# Crystals that contain selenium: density and volume per atom

Listed here are 15 crystals that contain selenium with their density and volume per atom, calculated with PBE in VASP. Mean atomic masses are taken from the formulas, not from the calculations.

```
crystal                     density (g/cm³)  mean atomic mass (u)  volume per atom (Å³)
TiSeF2 (P4/mmm)                         3.6                    41                  19.0
Be2SeO4 (I-4)                           3.7                    23                  10.3
Sr2TeSe (R-3m)                          4.6                    95                  34.5
Cd4SeS3 (P-4m2)                         4.6                    78                  28.1
Be3TeSe2 (R-3m)                         4.7                    52                  18.4
MgZn2TeSe2 (Cmmm)                       4.8                    73                  25.6
YSe2 (R-3m)                             4.8                    82                  28.3
GeSnSe3 (cubic perovskite)              4.9                    86                  29.0
Ga2SnSe4 (P-3m1)                        5.0                    82                  27.0
GeSe (Pnma)                             5.1                    76                  24.6
CaSn2Se3 (I4/mmm)                       5.2                    86                  27.6
GaSe3 (Im-3m)                           5.8                    77                  22.1
TiTe3Se (R-3m)                          5.8                   102                  29.2
CsYPt2Se4 (P4/mmm)                      6.8                   116                  28.2
WSe2 (P4/mmm)                           8.2                   114                  23.2
```

The largest volume per atom in the table is that of Sr2TeSe, 34.5 Å³. The smallest is that of Be2SeO4, 10.3 Å³. Where the volume per atom is larger, the mean atomic mass is usually higher too.

An exception is YSe2. Its volume per atom is larger than that of WSe2 (28.3 Å³ against 23.2 Å³), but its mean atomic mass is lower: 82 u against 114 u. Cd4SeS3 and CsYPt2Se4 have nearly the same volume per atom, 28.1 Å³ and 28.2 Å³. Their mean atomic masses differ clearly, 78 u against 116 u. Compared with measurement, PBE usually gives slightly larger volumes. As a result, the densities come out slightly too low.